Calculations with PBE in the unnamed code yield the lattice parameter b and bulk modulus of 8 crystals of space group Imma that contain sulfur, which the table collects.

| crystal | b (Å) | bulk modulus (GPa) |
|---|---|---|
| SnSeS | 7.788 | 34.1 |
| MgAlInS4 | 7.529 | 70.6 |
| ZnCdGeS4 | 7.470 | 67.4 |
| ZrSnS4 | 7.423 | 36.0 |
| ZrPtS4 | 7.388 | 36.6 |
| CrAlCdS4 | 7.332 | 80.6 |
| ZnCdSiS4 | 7.294 | 73.0 |
| ZrHfSi2S2 | 5.002 | 128.5 |

The bulk modulus and the lattice parameter b mostly move in opposite directions: crystals with a higher bulk modulus usually show a smaller lattice parameter b. The tendency does not hold for MgAlInS4 and ZrSnS4. Although MgAlInS4 has a higher bulk modulus (70.6 GPa, compared with 36.0 GPa), its lattice parameter b is larger: 7.529 Å against 7.423 Å. The highest bulk modulus in the table belongs to ZrHfSi2S2, the lowest bulk modulus to SnSeS.